The table below lists the net spin moments per atom of 12 crystals that contain cobalt, calculated with PBEsol in GPAW. The crystal structures used in these calculations had previously been relaxed with PBE. Mean atomic masses are included for reference. They follow from the formula and are not outputs of the calculations.

| crystal | net moment per atom (μB) | mean atomic mass (u) |
|---|---|---|
| ZrTiCoSi2 (I-4m2) | 0.211 | 51 |
| ScCo2 (cubic Laves) | 0.584 | 54 |
| Co4B3 (C2/c) | 0.146 | 38 |
| CdCo2Hg (Heusler) | 0.000 | 108 |
| CoRh (P4/mmm) | 0.996 | 81 |
| CoCu2SnSe4 (C2) | 0.000 | 78 |
| CoCO3 (R-3c) | 0.000 | 24 |
| MnFeCo3Ni3 (P4mm) | 1.490 | 58 |
| MnFeCo2 (P2/m) | 2.119 | 57 |
| Co3SnC (Pm-3m) | 0.322 | 62 |
| AlCo6Mo (P-6m2) | 0.564 | 60 |
| Fe3CoB4 (Pm) | 0.423 | 34 |

No clear relation between the mean atomic mass and the net spin moment per atom can be seen in this table. The mean net spin moment per atom is 1.344 μB for the 3 crystals that contain iron and 0.314 μB for all other crystals in the table.